# Calculated values of minimum direct gap, ionisation energy and electron affinity for films with (110) faces

The minimum direct gap, ionisation energy and electron affinity of 15 films with (110) faces are listed in the table below. All values were calculated with HSE06@PBE in GPAW. Prior to these calculations, the structures were relaxed with PBEsol.

```
crystal         crystal structure                     film  minimum direct gap (eV)  ionisation energy (eV)  electron affinity (eV)
MgTa2O6(110)               Pmn2_1                    8.9 Å                     4.95                    9.51                    4.57
GaInP2(110)                 I-42d                    6.0 Å                     1.43                    5.71                    4.53
Mg3Zn2O5(110)                   –   7 Å, Zn at the surface                     2.67                    7.10                    4.45
GeS2(110)                   I-42d                   11.8 Å                     3.17                    7.40                    4.24
Si3GeC2(110)               C222_1                    9.1 Å                     1.31                    4.94                    3.99
AlGa2Sb3(110)              C222_1                   17.4 Å                     0.94                    4.83                    3.92
Ga5Sb2As3(110)                  –  10 Å, Sb at the surface                     1.38                    4.77                    3.86
LiZnN(110)           half-Heusler                    8.6 Å                     1.65                    4.75                    3.09
Si(110)                      C2/m          6.5 Å, H-capped                     3.07                    5.60                    2.79
HfC(110)              zinc blende                   14.1 Å                     1.10                    3.52                    2.65
MgSiN2(110)                 I-42d                   14.7 Å                     4.25                    6.24                    2.18
Li2S(110)            antifluorite                   12.0 Å                     4.51                    6.10                    1.59
BeO(110)                 P4_2/mnm                    8.2 Å                     7.05                    8.49                    1.44
CsI(110)                rock salt                    5.4 Å                     4.71                    6.05                    1.35
Rb4HCl3(110)               P4/mmm                   12.9 Å                     4.02                    4.66                    0.79
```

A broad positive relation between minimum direct gap and ionisation energy is seen: the crystals with a larger minimum direct gap mostly show a higher ionisation energy. An exception to this tendency is provided by Rb4HCl3(110) and GaInP2(110): Rb4HCl3(110) has the larger minimum direct gap of the two (4.02 eV against 1.43 eV), yet its ionisation energy (4.66 eV) is lower than that of GaInP2(110) (5.71 eV).

Likewise, the minimum direct gap of CsI(110) is larger than that of GeS2(110) (4.71 eV compared with 3.17 eV), whereas its ionisation energy is lower (6.05 eV against 7.40 eV). The minimum direct gap is largest for BeO(110) (7.05 eV) and smallest for AlGa2Sb3(110) (0.94 eV).